Calculated values of density of states near the Fermi level and surface energy for films with (010) faces that contain silicon

This table gives the density of states near the Fermi level and surface energy of 7 films with (010) faces that contain silicon. All values were calculated with PBE using VASP 6.6.1.

| crystal | crystal structure | film | DOS within 0.2 eV of the Fermi level (states/eV per atom) | surface energy (J/m²) |
|---|---|---|---|---|
| Si5GeC2(010) | Cm | 14.2 Å | 0.21 | 0.8 |
| NiPdSi2(010) | Pmn2_1 | 10.9 Å | 0.35 | 1.6 |
| PdPtSiGe(010) | P2_1/m | 7.2 Å | 0.37 | 1.2 |
| Si2C(010) | C222_1 | 3.7 Å | 0.42 | 0.9 |
| W2MoSi5Ge(010) | Cm | 4.6 Å | 0.59 | 2.0 |
| TiSi(010) | Pnma | 9.1 Å | 0.60 | 1.9 |
| TiWSi2(010) | P-6m2 | 4.5 Å | 1.00 | 2.1 |

TiWSi2(010) has the highest density of states near the Fermi level in the table, at 1.00 states/eV per atom, while the lowest density of states near the Fermi level, 0.21 states/eV per atom, belongs to Si5GeC2(010). The density of states near the Fermi level and the surface energy mostly rise together in this table: a higher density of states near the Fermi level usually goes with a higher surface energy. The tendency does not hold for Si2C(010) and NiPdSi2(010). The density of states near the Fermi level of Si2C(010) is higher (0.42 states/eV per atom, against 0.35 states/eV per atom for NiPdSi2(010)). Its surface energy is lower (0.9 J/m², against 1.6 J/m²).